## Work function and net spin moment per atom of films with (100) faces

Here are 7 films with (100) faces, with their work function and net spin moment per atom as calculated with PBE using VASP.

| crystal | crystal structure | film | work function (eV) | net moment per atom (μB) |
|---|---|---|---|---|
| NiPd(100) | C2/m | 4.3 Å | 5.07 | 0.58 |
| Co2Pt5Mo3(100) | – | 11 Å, Co at the surface | 4.81 | 0.40 |
| Fe3Co2Pd(100) | Cmmm | 6.0 Å | 4.70 | 2.13 |
| Mn2AlB2(100) | Cmmm | 7.2 Å | 4.48 | 0.64 |
| CoNiPd(100) | I4mm | 6.6 Å | 4.45 | 1.02 |
| VAl3(100) | I4/mmm | 5.7 Å | 4.41 | 0.12 |
| GaCoAgO3(100) | Pmn2_1 | 4.0 Å | 4.26 | 0.52 |

NiPd(100) tops the list for work function with 5.07 eV, while GaCoAgO3(100) comes last with 4.26 eV. No clear pattern links work function and net spin moment per atom among these crystals. Split the table in two. The 3 crystals that contain palladium average 4.74 eV in work function, the remainder 4.49 eV.